# Electron affinity, surface energy, ionisation energy and minimum direct gap for a set of films that contain calcium

Calculations with LDA in CP2K give the electron affinity, surface energy, ionisation energy and minimum direct gap for each of the 6 films that contain calcium in the table.

```json
[
  {"crystal": "Ca2ZnN2(100)", "crystal structure": "I4/mmm", "film": "3.6 Å", "electron affinity (eV)": 1.394, "surface energy (J/m²)": 1.10, "ionisation energy (eV)": 1.996, "minimum direct gap (eV)": 0.60},
  {"crystal": "Ca2IN(11-20)", "crystal structure": "R-3m", "film": "3.8 Å", "electron affinity (eV)": 2.095, "surface energy (J/m²)": 0.54, "ionisation energy (eV)": 3.538, "minimum direct gap (eV)": 1.44},
  {"crystal": "CaSnO3(10-11)", "crystal structure": "R-3", "film": "4.5 Å", "electron affinity (eV)": 2.385, "surface energy (J/m²)": 1.14, "ionisation energy (eV)": 4.912, "minimum direct gap (eV)": 2.70},
  {"crystal": "CaMoO4(001)", "crystal structure": "I4_1/a", "film": "5.5 Å", "electron affinity (eV)": 4.021, "surface energy (J/m²)": 0.70, "ionisation energy (eV)": 7.647, "minimum direct gap (eV)": 3.63},
  {"crystal": "CaSO4(100)", "crystal structure": "Cmcm", "film": "7.0 Å", "electron affinity (eV)": 2.047, "surface energy (J/m²)": 0.41, "ionisation energy (eV)": 7.775, "minimum direct gap (eV)": 5.80},
  {"crystal": "CaCl2(311)", "crystal structure": "fluorite", "film": "10.0 Å", "electron affinity (eV)": 3.329, "surface energy (J/m²)": 0.51, "ionisation energy (eV)": 8.186, "minimum direct gap (eV)": 4.86}
]
```

There is a general trend in the table. When the minimum direct gap is larger, the surface energy is in most cases lower. An exception can be seen in CaSnO3(10-11) and Ca2ZnN2(100). With a minimum direct gap of 2.70 eV against 0.60 eV, CaSnO3(10-11) has the larger minimum direct gap, and still its surface energy is higher: 1.14 J/m² against 1.10 J/m² for Ca2ZnN2(100). No crystal in the table has a surface energy above that of CaSnO3(10-11), which is 1.14 J/m², and none has one below that of CaSO4(100), which is 0.41 J/m².